Calculations with SevenNet-l3i5, carried out in SevenNet 0.13.0, gave the Young's modulus and transverse speed of sound of 11 crystals of space group P6/mmm shown in the table.

\begin{tabular}{lrr}
\hline
crystal & Young's modulus (GPa) & transverse speed of sound (km/s) \\
\hline
Ni3Sn2Sb & 81.43 & 1.893 \\
Ni3CuSn2 & 96.64 & 2.103 \\
FeCoSn2 & 104.79 & 2.165 \\
LaFe3Si2 & 121.79 & 2.569 \\
TiB2 & 435.62 & 6.334 \\
Ti & 50.52 & 1.959 \\
LaCo3Si2 & 172.89 & 3.060 \\
ZrIr3B2 & 211.12 & 2.307 \\
HfB2 & 391.73 & 3.763 \\
FePdSn2 & 74.90 & 1.807 \\
IrPb & 79.11 & 1.379 \\
\hline
\end{tabular}

With 435.62 GPa, TiB2 showed the highest Young's modulus of all entries. At the other end, the Young's modulus of Ti was 50.52 GPa. Crystals with a higher transverse speed of sound generally had a higher Young's modulus, although the trend was not strict. The trend was broken by Ti and IrPb: although the transverse speed of sound was higher for Ti (1.959 km/s) than for IrPb (1.379 km/s), the Young's modulus of Ti was lower, at 50.52 GPa against 79.11 GPa.